Films with (0001) faces and their calculated surface energy and mean nearest-neighbour distance

The surface energy and mean nearest-neighbour distance given below for 12 films with (0001) faces come from calculations with PET-OMAD-S in UPET.

```
crystal,crystal structure,film,surface energy (J/m²),mean nearest-neighbour distance (Å)
YOF(0001),R-3m,6.3 Å,1.105,2.27
Pd(0001),hcp,18.5 Å,1.452,2.72
GaRu3(0001),P6_3/mmc,4.3 Å,1.937,2.57
NbMo2(0001),CdI2 type,8.4 Å,3.255,2.60
Ag(0001),R-3m,7.0 Å,0.989,2.85
GaAs(0001),R-3m,6.7 Å,0.773,2.41
Zr(0001),hcp,10.2 Å,1.626,3.04
MgTiO3(0001),R-3,9.2 Å,1.104,1.89
Al2O3(0001),R-3c,13.0 Å,1.778,1.82
GeO2(0001),P3_121,7.6 Å,0.868,1.76
Sc(0001),hcp,5.2 Å,1.095,3.01
Sn3N4(0001),P6_3/m,3.4 Å,0.893,2.02
```

Sorting the crystals by surface energy gives no clear ordering of the mean nearest-neighbour distance. Of all the crystals listed, Zr(0001) has the largest mean nearest-neighbour distance (3.04 Å) and GeO2(0001) the smallest (1.76 Å).